Below are 9 crystals of two elements. The columns give their volumes per atom. These values come from optB88-vdW+U calculations in VASP 6.6.1. Mean atomic mass is taken from the formula. It is not part of the computed results.

```
crystal            mean atomic mass (u)  volume per atom (Å³)
Ni3N4 (Fd-3m)                     33.16                 8.590
Ni3O4 (Fd-3m)                     34.30                 9.035
SnO2 (fluorite)                   50.24                11.276
MgO (zinc blende)                 20.15                12.033
Cu2O (Pn-3m)                      47.70                13.015
CeO2 (fluorite)                   57.37                13.832
CdO (zinc blende)                 64.20                16.812
HgO (zinc blende)                108.29                18.439
In2O (Pn-3m)                      81.88                22.688
```

Of all crystals here, In2O has the largest volume per atom. Its value is 22.688 Å³. The smallest volume per atom is that of Ni3N4, at 8.590 Å³. Crystals with a higher mean atomic mass mostly have a larger volume per atom as well. This is a tendency, not a strict rule. Ni3O4 and MgO go against this tendency. Ni3O4 has the higher mean atomic mass, 34.30 u against 20.15 u. Yet its volume per atom is smaller, 9.035 Å³ against 12.033 Å³.